For 13 crystals of three elements, we calculated volume per atom and formation energy with PBE as implemented in VASP 6.6.1, and the results are collected below.

```
crystal    structure  volume per atom (Å³)  formation energy (eV/atom)
Rb7MnP4       Pmn2_1                 34.75                       -0.21
Pr2Co3Ge5       Ibam                 17.35                       -0.57
Tl2Fe2As        Fmm2                 21.77                        0.37
La4As3N        Pm-3m                 27.33                       -1.27
GeSb2Se4       I-4m2                 26.69                       -0.16
La4P2Te3       P-6m2                 35.72                       -1.00
HoMn6S8           P1                 15.91                       -1.02
CuPdSn2         Pmma                 20.17                       -0.24
Hg5Te2S3       I-4m2                 30.71                       -0.12
CaMo6S8          R-3                 18.69                       -0.90
LiTmNi         P-62m                 17.63                       -0.22
Fe4Te3S5          R3                 15.91                       -0.27
Ta5WN6          C2/m                 10.80                       -0.82
```

The volume per atom and the formation energy appear to vary independently across this table.